**The distance to the site's neighbours, substitution energy and change in volume per atom of point defects in crystals that contain oxygen**

The following table contains the distance to the site's neighbours, substitution energy and change in volume per atom of 7 point defects in crystals that contain oxygen. None of the values are measured. They were obtained from calculations with MACE-MPA-0 in MACE.

```
crystal     crystal structure                      defect  mean distance to neighbours (Å)  substitution energy (eV)  change in volume (%)
Ta2O5                    Pbam  As-doped, cell of 28 atoms                             2.54                     5.484                 3.461
Zn2Al3InO8                 Cm  Li-doped, cell of 28 atoms                             1.99                    −0.023                −0.521
ZrHfO4                  P-4m2   Y-doped, cell of 24 atoms                             2.30                     1.805                 3.392
Sc6TeO12                  R-3  Pb-doped, cell of 38 atoms                             2.25                     7.195                 1.686
Al2Ga2SiO8                 Cm  Hg-doped, cell of 26 atoms                             2.31                     8.614                11.224
NaTi2BiO6                  R3  In-doped, cell of 40 atoms                             2.11                     5.404                 2.071
AlGaO3                    R-3  Zn-doped, cell of 40 atoms                             2.11                     2.283                 0.800
```

The values of change in volume per atom span the interval between Li-doped Zn2Al3InO8, at −0.521 %, and Hg-doped Al2Ga2SiO8, at 11.224 %. A larger distance to the site's neighbours usually goes together with a larger change in volume per atom in this table. A case that does not fit is that of As-doped Ta2O5 and Hg-doped Al2Ga2SiO8. The distance to the site's neighbours is 2.54 Å for As-doped Ta2O5 and 2.31 Å for Hg-doped Al2Ga2SiO8, and the change in volume per atom is 3.461 % and 11.224 %, so the crystal with the larger distance to the site's neighbours here has the smaller change in volume per atom. Although Y-doped ZrHfO4 and Hg-doped Al2Ga2SiO8 are almost equal in distance to the site's neighbours, at 2.30 Å and 2.31 Å, their change in volume per atom differs markedly: 3.392 % against 11.224 %.